### Calculated elastic constant C13, elastic constant C33 and transverse speed of sound of crystals that contain indium

Below are the elastic constant C13, elastic constant C33 and transverse speed of sound of 13 crystals that contain indium. All values come from LDA calculations run in CP2K.

| crystal | C13 (GPa) | C33 (GPa) | transverse speed of sound (km/s) |
|---|---|---|---|
| AlGaIn2O6 (P-6m2) | 146.2 | 312 | 3.69 |
| ScInO3 (R3c) | 130.2 | 241 | 3.57 |
| ScInN2 (P-4m2) | 130.4 | 175 | 2.91 |
| GaInP2 (P3m1) | 39.5 | 169 | 3.01 |
| AlIn2P3 (P3m1) | 42.8 | 145 | 3.01 |
| In3SbP2 (P3m1) | 35.0 | 112 | 2.28 |
| AlIn2Sb3 (P3m1) | 27.8 | 94 | 2.17 |
| In2AsP (I-42d) | 51.3 | 91 | 2.40 |
| InCuSe2 (I-42d) | 58.8 | 88 | 2.03 |
| KInSe2 (I4/mcm) | 11.8 | 85 | 1.83 |
| In4Sb2AsP (I-4) | 43.3 | 77 | 2.14 |
| In3SbAs2 (I-4m2) | 43.0 | 76 | 2.11 |
| InAlSb2 (P-4m2) | 39.0 | 75 | 2.28 |

Looking at the transverse speed of sound, AlGaIn2O6 comes out on top with 3.69 km/s, and KInSe2 comes last with 1.83 km/s. There is a tendency for a higher elastic constant C33 to come with a higher transverse speed of sound, with some exceptions. One exception is InCuSe2 compared with InAlSb2: InCuSe2 has the higher elastic constant C33 of the two (88 GPa against 75 GPa), yet its transverse speed of sound is lower (2.03 km/s against 2.28 km/s). The 5 crystals that contain antimony have a mean transverse speed of sound of 2.20 km/s, compared with 2.81 km/s for the others.